## Computed formation energy, effective electron mass, band gap and lattice parameter c of crystals of space group R3 that contain oxygen

Below are formation energy, effective electron mass, band gap and lattice parameter c of 16 crystals of space group R3 that contain oxygen. They come from AM05 calculations run in SIESTA.

| crystal | formation energy (eV/atom) | electron mass (mₑ) | band gap (eV) | c (Å) |
|---|---|---|---|---|
| Cd2SiSnO6 | -1.599 | 0.194 | 0.7 | 13.51 |
| ZnCdSn2O6 | -1.429 | 0.164 | 1.1 | 14.41 |
| Li2BiPO6 | -1.582 | 0.535 | 1.1 | 13.87 |
| Li2NbBiO6 | -1.818 | 0.631 | 1.2 | 14.44 |
| Li2BiAsO6 | -1.295 | 0.476 | 1.3 | 14.25 |
| AlGaIn2O6 | -1.966 | 0.212 | 1.9 | 14.09 |
| Li2MoSnO6 | -1.863 | 0.874 | 2.1 | 14.28 |
| LuAl2InO6 | -2.769 | 0.354 | 2.7 | 13.01 |
| NaLiTaNbO6 | -2.619 | 1.130 | 3.1 | 13.78 |
| Li2ZrMoO6 | -2.467 | 2.748 | 3.1 | 14.21 |
| ScGa3O6 | -2.257 | 0.306 | 3.1 | 13.69 |
| Mg2HfGeO6 | -2.616 | 0.487 | 3.9 | 13.76 |
| La3ScO6 | -3.413 | 0.826 | 4.0 | 14.95 |
| LaY2ScO6 | -3.541 | 0.907 | 4.3 | 14.53 |
| YScAl2O6 | -3.214 | 0.671 | 4.4 | 13.54 |
| La2YScO6 | -3.522 | 1.415 | 4.4 | 14.48 |

The mean band gap is 4.4 eV among the 3 crystals that contain yttrium. It is 2.3 eV among the others. Crystals with a higher formation energy mostly have a smaller band gap. Li2BiAsO6 and Cd2SiSnO6 go against the tendency. The formation energy is higher for Li2BiAsO6, at -1.295 eV/atom against -1.599 eV/atom. Its band gap is still larger, at 1.3 eV against 0.7 eV.